Films with (100) faces, mean nearest-neighbour distance, surface energy, ionisation energy and minimum direct gap from calculation

Table contents: mean nearest-neighbour distance, surface energy, ionisation energy and minimum direct gap of 20 films with (100) faces, from r2SCAN calculations performed with the unnamed code.

| crystal | crystal structure | film | mean nearest-neighbour distance (Å) | surface energy (J/m²) | ionisation energy (eV) | minimum direct gap (eV) |
|---|---|---|---|---|---|---|
| SnSiO4(100) | I-4 | 13.1 Å | 1.6797 | 0.820 | 8.318 | 3.17 |
| SiO2(100) | rutile | 12.7 Å | 1.7370 | 1.335 | 8.971 | 5.62 |
| GeO2(100) | rutile | 4.4 Å | 1.8097 | 1.141 | 9.011 | 3.51 |
| TiO2(100) | P4_2/mnm | 9.2 Å | 1.8446 | 0.909 | 8.012 | 2.83 |
| ZnO(100) | P4_2/mnm | 5.5 Å | 1.8609 | 0.704 | 5.427 | 1.82 |
| Ga2O3(100) | Pbcn | 7.4 Å | 1.8876 | 1.312 | 6.768 | 3.16 |
| ZrO2(100) | P4_2/nmc | 10.9 Å | 2.0346 | 1.257 | 6.088 | 4.05 |
| SrZrTiPbO6(100) | I-4 | 11.4 Å | 2.0503 | 1.137 | 6.043 | 2.92 |
| Hf2N2O(100) | C2/m | 11.1 Å | 2.0784 | 1.798 | 4.904 | 2.61 |
| Na3BiO4(100) | I-42m | 13.1 Å | 2.0899 | 0.794 | 6.092 | 1.18 |
| Sc4AlN5(100) | I4/m | 10.4 Å | 2.0905 | 1.833 | 3.820 | 1.17 |
| Pb3O4(100) | Pbam | 6.8 Å | 2.2110 | 0.317 | 6.422 | 2.21 |
| Ba2ZrO4(100) | I4/mmm | 8.3 Å | 2.2245 | 0.930 | 3.919 | 3.31 |
| SrCu2SiS4(100) | I-42m | 15.3 Å | 2.2802 | 0.435 | 4.884 | 1.70 |
| Ga3As2P(100) | I-4m2 | 8.0 Å | 2.3854 | 0.767 | 5.300 | 1.68 |
| Zn3Hg2Se5(100) | Imm2 | 4.1 Å | 2.4200 | 0.251 | 5.837 | 2.09 |
| ZnHg2TeS2(100) | Imm2 | 6.4 Å | 2.4297 | 0.280 | 5.748 | 1.51 |
| SrBiIO2(100) | Cmcm | 8.8 Å | 2.4536 | 0.919 | 5.745 | 1.37 |
| Cd5Se4S(100) | Imm2 | 4.3 Å | 2.5345 | 0.324 | 6.028 | 2.32 |
| In2CuAgTe2Se2(100) | C2 | 15.2 Å | 2.5458 | 0.567 | 5.141 | 1.00 |

The mean nearest-neighbour distance of In2CuAgTe2Se2(100), 2.5458 Å, is the maximum of the set. The minimum, 1.6797 Å, belongs to SnSiO4(100). In most cases the minimum direct gap is smaller where the mean nearest-neighbour distance is larger.

Ba2ZrO4(100) deviates from this trend: its mean nearest-neighbour distance (2.2245 Å) exceeds that of ZnO(100) (1.8609 Å), yet its minimum direct gap (3.31 eV) is larger than that of ZnO(100) (1.82 eV). The tendency is also broken by Cd5Se4S(100) relative to Na3BiO4(100): mean nearest-neighbour distance of 2.5345 Å against 2.0899 Å, but minimum direct gap of 2.32 eV against 1.18 eV, so the minimum direct gap of Cd5Se4S(100) is larger despite its larger mean nearest-neighbour distance.